Calculations with r2SCAN+D3(BJ), carried out in the unnamed code, provide the volume per atom and density of states near the Fermi level of the 7 crystals that contain palladium listed below. Unlike the other columns, the mean atomic mass derives from the chemical formula alone.

```
crystal       structure  volume per atom (Å³)  mean atomic mass (u)  DOS within 0.2 eV of the Fermi level (states/eV per atom)
PdSe2         CdI2 type                 19.75                  88.1                                                      0.382
PdSe2              Pnnm                 20.44                  88.1                                                      0.541
Nb2PdSe2S4         C2/m                 20.12                  64.3                                                      0.163
AuPd3            I4/mmm                 15.26                 129.1                                                      1.494
InCuPd2           P-6m2                 15.62                  97.8                                                      0.369
Pd2Ru3Si3Ge2       Cmmm                 13.30                  74.6                                                      0.276
AgPd3            I4/mmm                 15.15                 106.8                                                      1.269
```

At 1.494 states/eV per atom, the density of states near the Fermi level of AuPd3 is the highest in this set. That of Nb2PdSe2S4, at 0.163 states/eV per atom, is the lowest. As a rule, though not without exceptions, the crystals with the higher density of states near the Fermi level are also those with the higher mean atomic mass. This does not hold for PdSe2 (Pnnm) and InCuPd2. The density of states near the Fermi level is 0.541 states/eV per atom for PdSe2 (Pnnm) and 0.369 states/eV per atom for InCuPd2, whereas the mean atomic mass is 88.1 u for PdSe2 (Pnnm) and 97.8 u for InCuPd2, so that the mean atomic mass of PdSe2 (Pnnm) is lower.